The elastic constant C12, Debye temperature and lattice parameter a given here for 9 crystals of space group P4/mmm that contain arsenic are calculated values (PBEsol, VASP).

| crystal | C12 (GPa) | elastic Debye temperature (K) | a (Å) |
|---|---|---|---|
| CsZn4AsN2 | 38.97 | 266.68 | 3.76 |
| Zn4InAs3 | 15.02 | 178.51 | 4.03 |
| CsZn4AsP2 | 15.62 | 265.24 | 4.06 |
| KZn4As3 | 15.75 | 218.32 | 4.10 |
| CaMg2AsN | 58.59 | 553.52 | 4.23 |
| CsMg4As2P | 15.41 | 278.75 | 4.41 |
| Ca2AsH | 33.75 | 392.91 | 4.71 |
| Cs2AgAsCl6 | 22.68 | 213.10 | 5.07 |
| Li5TiAs2N | 36.22 | 542.43 | 5.50 |

The highest Debye temperature in the table is found for CaMg2AsN, with 553.52 K. The lowest Debye temperature is that of Zn4InAs3, with 178.51 K. The elastic constant C12 tends to increase with the Debye temperature: crystals whose Debye temperature is higher mostly have a higher elastic constant C12. An exception is CsMg4As2P: its Debye temperature is higher than that of Cs2AgAsCl6 (278.75 K against 213.10 K), yet its elastic constant C12 is lower (15.41 GPa against 22.68 GPa). Likewise, the Debye temperature of Ca2AsH (392.91 K) is higher than that of CsZn4AsN2 (266.68 K), while the elastic constant C12 of Ca2AsH (33.75 GPa) is lower than that of CsZn4AsN2 (38.97 GPa).